## Effective hole mass, ionisation energy and band gap across single layers

18 single layers listed. Their effective hole mass, ionisation energy and band gap were calculated with optB88-vdW, run in CP2K 2026.2.

| crystal | hole mass (mₑ) | ionisation energy (eV) | band gap (eV) |
|---|---|---|---|
| Pb8Se5S3 | 0.2 | 4.607 | 1.5 |
| Pb2SeS | 0.2 | 4.617 | 1.6 |
| HfSe2 | 0.2 | 5.860 | 0.7 |
| Pb8SeS7 | 0.2 | 4.600 | 1.7 |
| PbS | 0.2 | 4.616 | 1.8 |
| PbBi2Te4 | 0.3 | 5.669 | 1.1 |
| Hf2SnS6 | 0.4 | 6.960 | 1.1 |
| WSe2 | 0.4 | 5.291 | 1.5 |
| ZrIN | 0.5 | 5.457 | 0.8 |
| WMoO4 | 0.8 | 6.867 | 1.1 |
| CdI2 | 0.8 | 6.514 | 2.6 |
| Sb2S3 | 0.9 | 6.372 | 0.8 |
| PbI2 | 1.3 | 6.681 | 2.6 |
| HfO2 | 1.6 | 8.293 | 5.1 |
| PbCl2 | 2.0 | 7.687 | 3.1 |
| PtO2 | 2.7 | 7.414 | 1.7 |
| ZrNCl | 2.7 | 7.018 | 1.9 |
| SnO2 | 3.8 | 8.872 | 2.3 |

- Similar ionisation energy, different effective hole mass: Hf2SnS6 (6.960 eV, 0.4 mₑ) and ZrNCl (7.018 eV, 2.7 mₑ).
- Ionisation energy and effective hole mass tend to rise together here. There are exceptions.
- Hf2SnS6 is an exception with respect to Sb2S3. Its ionisation energy is higher (6.960 eV against 6.372 eV), but its effective hole mass is smaller (0.4 mₑ against 0.9 mₑ).